## Calculated densities of states near the Fermi level of crystals of four elements

Using PBE as implemented in FLEUR, we obtain the densities of states near the Fermi level of 16 crystals of four elements, shown in the table. The structures come from a prior relaxation with PBE+D3(BJ). The mean atomic mass is fixed by the formula and needs no calculation.

```
crystal    structure  mean atomic mass (u)  DOS within 0.2 eV of the Fermi level (states/eV per atom)
AlB3SbN3        P3m1                 27.90                                                      0.110
TiSnSe2S2       C2/m                 64.77                                                      0.282
WSnSe2S2       P-6m2                 87.44                                                      0.295
MoSnSeS3        P3m1                 64.97                                                      0.292
NbMoSeS3        P3m1                 60.67                                                      0.453
TaWSe2S2       P-6m2                 97.81                                                      0.448
WMoS2O2        P-6m2                 62.65                                                      0.113
NbWSe2S2       P-6m2                 83.13                                                      0.471
PtMoTe2S2       P3m1                101.73                                                      0.457
TaSnTe2S2      P-6m2                103.16                                                      0.565
AlB3PN3         P3m1                 16.55                                                      0.094
NbMoSe2S2       P3m1                 68.49                                                      0.470
WMoP2Cl2       P-6m2                 68.77                                                      0.674
GaIn2SeS3       P3m1                 67.79                                                      0.426
TaWSeS3         P3m1                 89.99                                                      0.425
InCuCl2F2       P4mm                 47.88                                                      0.224
```

- The highest density of states near the Fermi level belongs to WMoP2Cl2, with 0.674 states/eV per atom. At the other end, the density of states near the Fermi level of AlB3PN3 is lowest, with 0.094 states/eV per atom.
- A higher density of states near the Fermi level largely goes together with a higher mean atomic mass, though not for every pair of crystals.
- Compared with WSnSe2S2, NbMoSeS3 has a higher density of states near the Fermi level (0.453 states/eV per atom against 0.295 states/eV per atom) but a lower mean atomic mass (60.67 u against 87.44 u), contrary to the trend.
- NbMoSe2S2 also departs from the trend. It has the higher density of states near the Fermi level (0.470 states/eV per atom against 0.425 states/eV per atom for TaWSeS3), yet its mean atomic mass is lower (68.49 u against 89.99 u).
- The mean atomic mass separates NbMoSeS3 (60.67 u) clearly from PtMoTe2S2 (101.73 u), even though their values of density of states near the Fermi level are nearly equal at 0.453 states/eV per atom and 0.457 states/eV per atom.